Formation energy, density and bulk modulus of crystals of three elements

I used CP2K with rev-vdW-DF2 to calculate the formation energy, density and bulk modulus of 8 crystals of three elements, and the table lists the results. The column of mean atomic masses is derived from the formulas alone.

| crystal | mean atomic mass (u) | formation energy (eV/atom) | density (g/cm³) | bulk modulus (GPa) |
|---|---|---|---|---|
| Si2SnC (Fmm2) | 46.7 | 0.44 | 4.1 | 90 |
| RuSbAs (Pmn2_1) | 99.3 | -0.17 | 8.3 | 127 |
| HfNbC2 (P4/mmm) | 73.9 | -0.90 | 10.4 | 275 |
| LiPd2Sn (Heusler) | 84.6 | -0.53 | 8.6 | 105 |
| Na4HF3 (Pm-3m) | 18.7 | -2.15 | 2.5 | 39 |
| Ge4Se3S (Pm) | 69.9 | -0.34 | 4.9 | 30 |
| Au2Ge2Te5 (P-3m1) | 130.8 | -0.11 | 8.2 | 62 |
| WSnTe4 (P2/m) | 135.5 | -0.01 | 7.4 | 34 |

Where one crystal has a higher density than another, its bulk modulus is in most cases higher too. The tendency does not hold for Ge4Se3S and Na4HF3. The density is 4.9 g/cm³ for Ge4Se3S and 2.5 g/cm³ for Na4HF3, so it is higher for Ge4Se3S, whereas the bulk modulus of Ge4Se3S (30 GPa) is lower than that of Na4HF3 (39 GPa). WSnTe4 and Si2SnC form another exception. In my results the density of WSnTe4 is 7.4 g/cm³ and that of Si2SnC is 4.1 g/cm³, making it the higher density of the two. The bulk modulus of WSnTe4, however, is 34 GPa, which is lower than the 90 GPa found for Si2SnC. Among these crystals, the bulk modulus reaches its maximum of 275 GPa for HfNbC2 and its minimum of 30 GPa for Ge4Se3S.